## Computed band gap, volume per atom and density for crystals of three elements

The table lists the band gap, volume per atom and density of 15 crystals of three elements, calculated with PBEsol+D3 in SIESTA. Unlike the other columns, the mean atomic mass does not come from the calculations but from the formula.

```
crystal,structure,band gap (eV),mean atomic mass (u),volume per atom (Å³),density (g/cm³)
Si2PbC3,P3m1,0.22,50,12.8,6.47
Zn2In2O5,P6_3/mmc,0.85,49,12.9,6.29
CuAsN2,I-42d,0.00,42,11.1,6.21
P2Te2Se,R-3m,0.26,79,23.5,5.59
GaInAs2,P-4m2,0.00,84,25.3,5.49
Ga3AlN4,P3m1,2.38,37,11.1,5.45
SnSeS,P3m1,0.49,77,23.5,5.42
SiGeO4,Cmmm,2.68,27,8.7,5.25
LiIO3,P6_3,2.28,36,12.3,4.92
AlInAs2,R3m,0.67,73,25.4,4.77
MgZnSe2,R3m,1.81,62,24.1,4.27
Mg5ZnO6,Cmmm,2.92,24,9.4,4.19
MgBe2As2,P-3m1,0.36,38,15.3,4.16
K3AuO,Pm-3m,0.37,66,27.1,4.05
CsNa2P,Heusler,0.93,52,26.3,3.32
```

Where the volume per atom is larger, the mean atomic mass is usually higher too. The trend does not hold for CsNa2P compared with P2Te2Se. With a volume per atom of 26.3 Å³ against 23.5 Å³, CsNa2P still has the lower mean atomic mass, 52 u against 79 u. K3AuO marks the upper end of the volume per atom range with 27.1 Å³, and SiGeO4 the lower end with 8.7 Å³. Splitting the table into the 3 crystals that contain selenium and the rest gives mean volumes per atom of 23.7 Å³ and 16.5 Å³. Measured band gaps are usually larger than those from PBEsol+D3.